Values of electron affinity and surface energy for 7 films that contain zinc are given below. They were calculated with Quantum ESPRESSO 7.5 at the PBE level.

```
crystal           crystal structure    film  electron affinity (eV)  surface energy (J/m²)
ZnSb(010)                      Pbca   7.8 Å                    4.33                   0.32
MgZnO2(11-20)                  P3m1   8.2 Å                    3.65                   1.10
ZnCdSe2(11-20)                 P3m1   8.4 Å                    4.12                   0.20
CaZn2As2(10-11)               P-3m1   9.7 Å                    3.89                   0.68
ZnCdBrN(11-20)                  R3m   3.5 Å                    4.15                   0.25
Zn4CdSeS4(11-20)                R3m   7.9 Å                    3.92                   0.27
ZnSiN2(010)                  Pna2_1  15.8 Å                    3.55                   1.91
```

The surface energy ranges from 0.20 J/m² for ZnCdSe2(11-20) to 1.91 J/m² for ZnSiN2(010). In most cases, the crystal with the higher surface energy has the smaller electron affinity.

ZnSb(010) and ZnCdSe2(11-20) go against this tendency. ZnSb(010) has the higher surface energy of the two (0.32 J/m² against 0.20 J/m²). Yet its electron affinity is larger: 4.33 eV against 4.12 eV. Mean surface energy: 0.24 J/m² for the 3 crystals that contain cadmium, 1.00 J/m² for the rest.